The numbers below are calculated, not measured: ionisation energy and electron affinity for 9 films with (110) faces, obtained with WC in SIESTA. Before these calculations, the structures had been relaxed with a different method, PBEsol.

```
crystal,crystal structure,film,ionisation energy (eV),electron affinity (eV)
GaN(110),zinc blende,11.3 Å,5.73,4.100
TiPdSi(110),half-Heusler,8.2 Å,3.88,3.739
SiGe(110),zinc blende,"7.9 Å, H-capped",4.55,3.305
SiC(110),zinc blende,"9.2 Å, H-capped",5.12,3.168
Ti2Rh2AsP(110),–,"8 Å, P at the surface",3.69,3.635
HgS(110),zinc blende,12.5 Å,5.33,4.685
InAs(110),zinc blende,6.5 Å,4.89,4.476
ZrHfO4(110),I4_1/a,5.4 Å,5.11,2.265
In2PN(110),Pmc2_1,13.3 Å,5.08,4.537
```

In this set, GaN(110) has the highest ionisation energy, 5.73 eV, and Ti2Rh2AsP(110) the lowest, 3.69 eV. If you compare the ionisation energy column with the electron affinity column, there is no clear pattern between them in this set. Although SiC(110) and In2PN(110) nearly match in ionisation energy (5.12 eV, 5.08 eV), their electron affinity values of 3.168 eV and 4.537 eV are clearly apart.